Nitrogen-doped crystals and their density of states near the Fermi level and distance to the site's neighbours

For each of 16 nitrogen-doped crystals, the density of states near the Fermi level and distance to the site's neighbours were calculated using PBE as implemented in VASP, and the results are collected in the following table.

```
crystal,crystal structure,defect,DOS within 0.4 eV of the Fermi level (states/eV per atom),mean distance to neighbours (Å)
W2C,P-31m,"N-doped, cell of 27 atoms",0.6,2.14
Si3C,P3m1,"N-doped, cell of 36 atoms",0.2,2.05
AgO,P4_2/mmc,"N-doped, cell of 32 atoms",0.5,2.10
NbSi3C4,P3m1,"N-doped, cell of 32 atoms",0.3,1.89
ZrHf2C3,Immm,"N-doped, cell of 30 atoms",0.1,2.34
Ta2Si3C5,R3m,"N-doped, cell of 30 atoms",0.2,1.99
RhO2,P4_2/mnm,"N-doped, cell of 24 atoms",0.6,1.91
TiTa2C3,C2/m,"N-doped, −0.75% biaxial strain in the (11-20) plane, cell of 24 atoms",0.3,2.26
Si3GeSnC3,P3m1,"N-doped, cell of 32 atoms",0.2,2.10
HfNbC2,R-3m,"N-doped, cell of 28 atoms",0.3,2.30
HfMoC,P3m1,"N-doped, cell of 27 atoms",0.6,2.20
Si3C2,R-3m,"N-doped, cell of 40 atoms",0.2,1.95
TaSiC2,P3m1,"N-doped, cell of 36 atoms",0.4,2.00
NbW3B4,Amm2,"N-doped, cell of 24 atoms",0.4,2.03
TaC,P6_3mc,"N-doped, cell of 32 atoms",0.4,2.06
RuWO4,Cmmm,"N-doped, −2% biaxial strain in the (010) plane, cell of 24 atoms",0.4,1.91
```

The density of states near the Fermi level and the distance to the site's neighbours do not appear to be correlated in any obvious way for these crystals.